We start with a table of 16 crystals that contain sulfur. Its columns show the minimum optical phonon frequency, effective electron mass and Debye temperature, each calculated with VASP at the PBE level.

| crystal | min. optical phonon at Γ (cm⁻¹) | electron mass (mₑ) | elastic Debye temperature (K) |
|---|---|---|---|
| La2Se2S (P-6m2) | -54.70 | 0.92 | 158 |
| Fe2SbAsS2 (Pc) | 116.73 | 0.92 | 514 |
| HfTiS4 (Pc) | 74.07 | 0.87 | 344 |
| GeS2O6 (P2_1/c) | 96.13 | 0.67 | 422 |
| KTaAg2S4 (I-42m) | 27.54 | 0.53 | 141 |
| K5PS4Cl2 (Amm2) | 46.54 | 0.50 | 195 |
| SnS2 (Fd-3m) | 61.94 | 0.44 | 279 |
| LiBS2 (I-42d) | 158.58 | 0.43 | 558 |
| Mg3Se2S (I-4m2) | 73.21 | 0.21 | 280 |
| Mg4Te3S (P-4m2) | 45.93 | 0.21 | 212 |
| Mg3HgSeS3 (P3m1) | 30.53 | 0.15 | 246 |
| ZnCd3S4 (P-43m) | 51.02 | 0.13 | 244 |
| MgPbSeS (Pmm2) | 67.41 | 0.12 | 218 |
| Zn3CdSe2S2 (P3m1) | 34.00 | 0.11 | 265 |
| Zn5Te2SeS2 (I-4m2) | 39.87 | 0.10 | 263 |
| Cd3HgSe2S2 (Cm) | 25.51 | 0.04 | 182 |

The minimum optical phonon frequency ranges from -54.70 cm⁻¹ for La2Se2S up to 158.58 cm⁻¹ for LiBS2. In most cases, a crystal whose Debye temperature is higher also has a higher minimum optical phonon frequency. Not every pair follows this. The minimum optical phonon frequency of Mg3HgSeS3 (30.53 cm⁻¹) is lower than that of K5PS4Cl2 (46.54 cm⁻¹), even though Mg3HgSeS3 has a higher Debye temperature, 246 K against 195 K. Splitting the table in two is useful here: the 7 crystals that contain selenium average 30.83 cm⁻¹ in minimum optical phonon frequency, and the others average 75.39 cm⁻¹.

A word on reading the table: phonon frequencies listed as negative are really imaginary frequencies. Whenever one appears, the structure is not stable in this form.